We calculated density of states near the Fermi level and maximum atomic spin moment for 6 crystals of three elements with N12, running VASP 6.6.1. The values follow. The structures used here had been relaxed with PBEsol.

\begin{tabular}{lrrr}
\hline
crystal & structure & DOS within 0.2 eV of the Fermi level (states/eV per atom) & max. spin moment of an atom (μB) \\
\hline
Mn2PdPt & Pmmm & 0.61 & 3.70 \\
MnGaNi2 & I4/mmm & 0.57 & 3.13 \\
Fe2PdPt & Pmmm & 0.64 & 2.77 \\
Ni3Ag4Rh & R3m & 1.11 & 0.49 \\
Ni3Ag4Ir & R3m & 1.04 & 0.48 \\
Ni3Ag4Mo & R3m & 0.93 & 0.44 \\
\hline
\end{tabular}

Broadly, maximum atomic spin moment falls as density of states near the Fermi level rises. Ni3Ag4Rh and Ni3Ag4Mo go against this tendency. The density of states near the Fermi level of Ni3Ag4Rh is 1.11 states/eV per atom and that of Ni3Ag4Mo is 0.93 states/eV per atom, but the maximum atomic spin moment of Ni3Ag4Rh, 0.49 μB, is larger than that of Ni3Ag4Mo, 0.44 μB.